Distance to the site's neighbours and change in volume per atom of point defects in crystals that contain titanium

This table gives 7 point defects in crystals that contain titanium with their distance to the site's neighbours and change in volume per atom, calculated in VASP with PBE.

\begin{tabular}{lrrrr}
\hline
crystal & crystal structure & defect & mean distance to neighbours (Å) & change in volume (\%) \\
\hline
ZrTiSi2 & Pmn2\_1 & 12.5\% Hf & 2.769 & -0.237 \\
Ti3Rh5 & Pbam & 10\% Pd & 2.797 & 0.623 \\
Ti2C & Fd-3m & 12.5\% B & 2.163 & 1.015 \\
TiTaAl4 & Amm2 & 25\% Zr & 2.890 & 1.772 \\
Ti3TaSi8 & Amm2 & 4.17\% Sb & 2.714 & 2.313 \\
TiAlCu & P3m1 & 25\% Zn & 2.772 & 1.706 \\
ZrTiPb2O6 & I4mm & 12.5\% Bi & 2.310 & -0.095 \\
\hline
\end{tabular}

Distance to the site's neighbours and change in volume per atom are not clearly related here. Distance to the site's neighbours is almost the same for ZrTiSi2 with 12.5% Hf and TiAlCu with 25% Zn, 2.769 Å and 2.772 Å, while change in volume per atom differs clearly: -0.237 % against 1.706 %.